## Tabulated band gap and mean nearest-neighbour distance for crystals that contain oxygen

In the table that follows, 10 crystals that contain oxygen are listed together with their band gap and mean nearest-neighbour distance, as calculated with PBE+D3 in CP2K. No calculation enters the mean atomic mass, which is fixed by the formula of each crystal.

\begin{tabular}{lrrr}
\hline
crystal & band gap (eV) & mean atomic mass (u) & mean nearest-neighbour distance (Å) \\
\hline
MgSnO2 (P4/nmm) & 1.6 & 43.75 & 2.085 \\
PbGeO3 (R32) & 0.9 & 65.57 & 2.071 \\
BaAu2O4 (I4\_1/a) & 1.4 & 85.04 & 2.140 \\
Si3GeO8 (C2) & 4.6 & 23.74 & 1.642 \\
Ba2BiSbO6 (R-3) & 1.5 & 70.14 & 2.229 \\
ZnCO3 (R-3c) & 3.6 & 25.08 & 1.468 \\
Ag2SiPbO4 (Pmmm) & 0.0 & 64.38 & 2.149 \\
MgZn2O3 (P3m1) & 1.1 & 33.84 & 1.997 \\
Ca2PbO4 (Pbam) & 1.6 & 50.19 & 2.246 \\
HgPbO3 (R32) & 0.0 & 91.16 & 2.238 \\
\hline
\end{tabular}

Crystals with a larger band gap tend to have a lower mean atomic mass. Comparison of BaAu2O4 with Ag2SiPbO4 shows a departure from this pattern. The band gap of BaAu2O4 is larger (1.4 eV compared with 0.0 eV), whereas its mean atomic mass is higher (85.04 u compared with 64.38 u). Of the crystals listed, 4 contain lead. Their mean band gap is 0.6 eV, against 2.3 eV for the others.